# Crystals of space group Pm: density of states near the Fermi level, maximum atomic spin moment and degree of spin polarisation near the Fermi level

The density of states near the Fermi level, maximum atomic spin moment and degree of spin polarisation near the Fermi level given here for 9 crystals of space group Pm are computed values. They come from r2SCAN calculations carried out with VASP 6.6.1. Before these calculations, all structures had been relaxed with PBEsol. The mean atomic mass is derived from the formula of each crystal. It is not an output of the calculations.

```
crystal	DOS within 0.2 eV of the Fermi level (states/eV per atom)	mean atomic mass (u)	max. spin moment of an atom (μB)	degree of spin polarisation (%)
MnFe3B4	0.541	33	2.27	24
Fe3Co5	0.581	58	2.82	56
Co3IrSi4	0.281	60	0.57	19
Fe4CoPd	0.604	65	2.93	60
CoRu3Si3Ge	0.507	65	0.82	23
MnFe5Co2NiPt	0.564	71	3.03	52
Co5Pd3	0.696	77	2.02	61
CoRh	1.073	81	2.07	39
NiPt2RuSi4	0.258	83	0.33	6
```

The density of states near the Fermi level generally increases with the degree of spin polarisation near the Fermi level. This holds for most, though not necessarily all, of the crystals. Fe3Co5 and CoRh run against this trend. Fe3Co5 has the higher degree of spin polarisation near the Fermi level (56 % against 39 %). Yet its density of states near the Fermi level is lower, at 0.581 states/eV per atom against 1.073 states/eV per atom.